Films with (11-20) faces with their computed work function and density of states near the Fermi level

This entry collects 12 films with (11-20) faces. For each one, the work function and density of states near the Fermi level were calculated with LDA, and the runs were done in CP2K 2026.2. The geometries used here come from an earlier relaxation with PBE, not with the method that produced the tabulated values.

\begin{tabular}{lrrrr}
\hline
crystal & crystal structure & film & work function (eV) & DOS within 0.2 eV of the Fermi level (states/eV per atom) \\
\hline
Ti2PN(11-20) & R-3m & 7.9 Å & 4.312 & 0.556 \\
ZrTiGe2(11-20) & P-6m2 & 7.9 Å & 4.317 & 0.659 \\
MoP(11-20) & WC type & 11.3 Å & 4.989 & 0.755 \\
Fe2TeSe(11-20) & P-6m2 & 4.0 Å & 5.123 & 1.643 \\
Sb(11-20) & R-3m & 8.8 Å & 4.590 & 0.227 \\
VSiC2(11-20) & P3m1 & 6.3 Å & 4.645 & 0.479 \\
GaInP2(11-20) & R-3m & 5.7 Å & 4.960 & 0.818 \\
InNi4Sb(11-20) & P-6m2 & 4.3 Å & 4.692 & 1.153 \\
CoNiSi3Ge(11-20) & R3m & 7.7 Å & 4.990 & 0.445 \\
CaAl2Si2(11-20) & P-3m1 & 6.2 Å & 4.287 & 0.282 \\
Sc2Al(11-20) & P6\_3/mmc & 9.8 Å & 3.870 & 1.268 \\
AlNi(11-20) & R-3m & 8.2 Å & 4.366 & 0.590 \\
\hline
\end{tabular}

If you sort the entries by work function, the density of states near the Fermi level does not follow any clear pattern. A similar work function does not guarantee a similar density of states near the Fermi level. Compare VSiC2(11-20) (4.645 eV, 0.479 states/eV per atom) with InNi4Sb(11-20) (4.692 eV, 1.153 states/eV per atom). Among these crystals, 3 contain aluminium. Their mean work function is 4.174 eV, while the rest have a mean work function of 4.735 eV.